### A computational survey of defect formation energy and outward shift of the neighbours in selenium vacancies

Calculated values of the defect formation energy and outward shift of the neighbours are presented for 13 selenium vacancies. The calculations were carried out with VASP at the PBEsol level.

| crystal | crystal structure | defect | defect formation energy (eV) | mean outward shift of neighbours (Å) |
|---|---|---|---|---|
| Mg3Zn3Se5O | R3 | Se vacancy (site 2 of 3), cell of 23 atoms | 3.1 | -0.332 |
| MgZn5Se3S3 | P3m1 | Se vacancy (site 3 of 3), cell of 35 atoms | 3.5 | -0.321 |
| Cd2TeSe | R3m | Se vacancy, cell of 27 atoms | 2.8 | -0.244 |
| Cd4Te2SeS | R3m | Se vacancy, cell of 31 atoms | 2.7 | -0.243 |
| BiSbTe2Se | – | Se vacancy (next to 2 Bi and 4 Sb), sheet, cell of 19 atoms | 1.9 | -0.119 |
| Zn2Cd2Se3S | Pm | Se vacancy (site 3 of 3), cell of 31 atoms | 3.2 | -0.078 |
| CdSnTeSe | R3m | Se vacancy, cell of 27 atoms | 2.0 | -0.077 |
| Y2TeSe | R-3m | Se vacancy, cell of 27 atoms | 4.3 | -0.065 |
| Rh3Pb2Se2 | R-3m | Se vacancy, cell of 27 atoms | 2.5 | -0.061 |
| Te2Se7 | P1 | Se vacancy (site 5 of 7), cell of 35 atoms | 1.0 | -0.052 |
| PdSe2 | Pa-3 | Se vacancy, cell of 23 atoms | 0.7 | -0.003 |
| CdCu2GeSe4 | I-42m | Se vacancy, cell of 31 atoms | 1.9 | 0.441 |
| ZnCuSe2 | R3m | Se vacancy (next to 3 Cu and 1 Zn), cell of 27 atoms | 1.5 | 0.605 |

On the whole, the data show an inverse tendency, with a smaller outward shift of the neighbours mostly found alongside a higher defect formation energy. Comparing the Se vacancy in Y2TeSe with the Se vacancy in Cd2TeSe illustrates a departure from the trend. With a defect formation energy of 4.3 eV against 2.8 eV, the Se vacancy in Y2TeSe might be expected to follow the pattern, yet its outward shift of the neighbours of -0.065 Å is larger than the -0.244 Å found for the Se vacancy in Cd2TeSe.

Likewise, the Se vacancy in Rh3Pb2Se2 exceeds the Se vacancy in BiSbTe2Se in defect formation energy, with a higher value of 2.5 eV against 1.9 eV, whilst its outward shift of the neighbours of -0.061 Å is larger than the -0.119 Å obtained for the Se vacancy in BiSbTe2Se. The Se vacancy in ZnCuSe2 shows the largest outward shift of the neighbours of the set (0.605 Å). At the other end lies the Se vacancy in Mg3Zn3Se5O, with -0.332 Å. Only neutral defects are considered, and their energies correspond to atoms being exchanged with the pure elements.